Using SIESTA 5.4.2 at the BLYP level, we have calculated the mean nearest-neighbour distance and band gap of 6 crystals that contain mercury. The results are collected in the table below. The mean atomic mass requires no calculation, as it is fixed by the chemical formula.

```
crystal,structure,mean nearest-neighbour distance (Å),band gap (eV),mean atomic mass (u)
Na2Li4HgPb,P4/mmm,3.03,0.00,60
HgS,P3_121,2.75,0.00,116
HgBiO2,P6_3/mmc,2.33,0.00,110
Sr3CaHg2Sn2,P-4m2,3.51,0.23,118
SrCaHgSn,I-4m2,3.48,0.27,112
Sr2HgSn,I4/mmm,3.57,0.26,124
```

The 3 crystals that contain tin have a mean band gap of 0.25 eV, compared with 0.00 eV for the remainder. In broad terms, the band gap tends to be larger where the mean nearest-neighbour distance is larger. Comparing Sr3CaHg2Sn2 with SrCaHgSn illustrates a departure from the trend. With a mean nearest-neighbour distance of 3.51 Å against 3.48 Å, Sr3CaHg2Sn2 might be expected to follow the pattern, yet its band gap of 0.23 eV is smaller than the 0.27 eV found for SrCaHgSn.